### Band gaps of crystals of space group P3m1 that contain oxygen

The table below lists the band gaps of 11 crystals of space group P3m1 that contain oxygen, as calculated with revPBE in GPAW. The atomic positions and cell shapes had been optimized beforehand with PBEsol. The mean atomic mass given in the table is derived from the composition rather than from the calculations.

```json
[
  {"crystal": "LaLuO3", "band gap (eV)": 4.2, "mean atomic mass (u)": 72.4},
  {"crystal": "ScBiO3", "band gap (eV)": 1.5, "mean atomic mass (u)": 60.4},
  {"crystal": "La3YO6", "band gap (eV)": 4.0, "mean atomic mass (u)": 60.2},
  {"crystal": "La3ScO6", "band gap (eV)": 3.5, "mean atomic mass (u)": 55.8},
  {"crystal": "LaYO3", "band gap (eV)": 4.2, "mean atomic mass (u)": 55.2},
  {"crystal": "LaTiO3", "band gap (eV)": 0.0, "mean atomic mass (u)": 47.0},
  {"crystal": "LaScO3", "band gap (eV)": 3.6, "mean atomic mass (u)": 46.4},
  {"crystal": "GaCuSO", "band gap (eV)": 0.0, "mean atomic mass (u)": 45.3},
  {"crystal": "MnZnO2", "band gap (eV)": 0.0, "mean atomic mass (u)": 38.1},
  {"crystal": "MgZn2O3", "band gap (eV)": 1.2, "mean atomic mass (u)": 33.8},
  {"crystal": "LiCuO2", "band gap (eV)": 0.0, "mean atomic mass (u)": 25.6}
]
```

As a rule, those crystals whose mean atomic mass is higher also have a band gap that is larger. An exception is ScBiO3 compared with LaYO3. Its mean atomic mass is higher: 60.4 u versus 55.2 u. Its band gap is smaller: 1.5 eV versus 4.2 eV. As is usual for revPBE, the calculated band gaps are likely smaller than measured ones.